Density of states near the Fermi level and distance to the site's neighbours of point defects in crystals that contain molybdenum: calculated values

For each of 12 point defects in crystals that contain molybdenum, the table gives the density of states near the Fermi level and distance to the site's neighbours as calculated with PBE in Quantum ESPRESSO 7.5.

```
crystal	crystal structure	defect	DOS within 0.4 eV of the Fermi level (states/eV per atom)	mean distance to neighbours (Å)
Mo	bcc	12.5% Re	0.74	2.73
HfMoC	P3m1	B-doped, cell of 27 atoms	0.66	2.25
NbMo2	Fmmm	25% Ta	0.61	2.79
W5Mo2	I4/mmm	10% Nb	0.50	2.77
GaMo3	Pm-3n	Si-doped, cell of 32 atoms	0.47	2.75
WMoN2	Pmm2	25% Sb	0.45	2.41
TaMoSe4	–	25% Bi, sheet	0.40	2.85
W3MoB8	P3m1	12.5% O	0.32	2.09
WMoB4	P-6m2	25% V	0.31	2.26
MoN	P6_3/mmc	25% Sb	0.29	2.72
Al10WMo	P312	Cd-doped, cell of 36 atoms	0.23	2.85
MoSiGe	I4mm	20% W	0.19	2.68
```

The density of states near the Fermi level does not follow the distance to the site's neighbours in any clear way here. Of the crystals in the table, Mo with 12.5% Re has the highest density of states near the Fermi level, at 0.74 states/eV per atom, and MoSiGe with 20% W has the lowest density of states near the Fermi level, at 0.19 states/eV per atom. B-doped HfMoC and WMoB4 with 25% V have nearly the same distance to the site's neighbours (2.25 Å and 2.26 Å) but clearly different values of the density of states near the Fermi level (0.66 states/eV per atom and 0.31 states/eV per atom).